### Results for films with (100) faces: surface energy and work function

The table lists surface energy and work function for 7 films with (100) faces, calculated with PBE in Quantum ESPRESSO.

```
crystal	crystal structure	film	surface energy (J/m²)	work function (eV)
PdPt(100)	C2/m	13.7 Å	1.50	5.5
CoNiSi4(100)	P4/nmm	7.6 Å	1.46	4.9
TiNbSi2Ge2(100)	C2	8.6 Å	1.62	4.2
SrCu2Sb2(100)	P4/nmm	6.9 Å	0.56	4.1
TiVGe2(100)	Immm	7.1 Å	1.71	4.1
ZrVSi(100)	P4/nmm	9.2 Å	2.48	3.9
Y2AlSi2(100)	Immm	12.2 Å	1.40	3.6
```

In this table, the surface energy and the work function are not related in any clear way. Of the crystals in the table, 4 contain silicon. Their mean surface energy is 1.74 J/m², and that of the others is 1.26 J/m². For the surface energy, the two ends of the table are SrCu2Sb2(100) at 0.56 J/m² and ZrVSi(100) at 2.48 J/m².